Crystals that contain gallium, band gaps

Computed with HSE06 (PySCF 2.15.1): band gaps for 12 crystals that contain gallium. Geometries come from an earlier relaxation with PBEsol. Only the mean atomic mass is not a calculated value. It follows from the formula.

| crystal | structure | mean atomic mass (u) | band gap (eV) |
|---|---|---|---|
| Al2GaN3 | P3m1 | 28 | 4.29 |
| LiGaS2 | P-3m1 | 35 | 2.30 |
| GaAlP2 | P-4m2 | 40 | 2.28 |
| GaAlP2 | Pmc2_1 | 40 | 2.15 |
| AlGaInP3 | P3m1 | 51 | 1.91 |
| Ga3InP4 | P-4m2 | 56 | 2.12 |
| GaBAs2 | P-4m2 | 58 | 1.03 |
| Ga4As3P | Amm2 | 67 | 1.48 |
| Ga3InAs4 | P-4m2 | 78 | 0.77 |
| Al2GaInSb4 | P3m1 | 91 | 0.51 |
| GaInSbAs | P3m1 | 95 | 0.26 |
| Ga3InSb4 | P-4m2 | 101 | 0.48 |

The mean atomic mass and the band gap tend to move in opposite directions: higher mean atomic mass, smaller band gap. Compare Ga3InP4 and AlGaInP3: the mean atomic mass of Ga3InP4 is higher (56 u against 51 u), while its band gap is larger (2.12 eV against 1.91 eV). Averaged over the 3 crystals that contain antimony, the band gap is 0.42 eV, against 2.04 eV for the rest. Ga3InP4 2.12 eV, Ga3InAs4 0.77 eV, Ga3InSb4 0.48 eV: the band gap decreases at each step down the group.

Some of these crystals exist only on paper, and calculations of this kind can't show which of them can be made.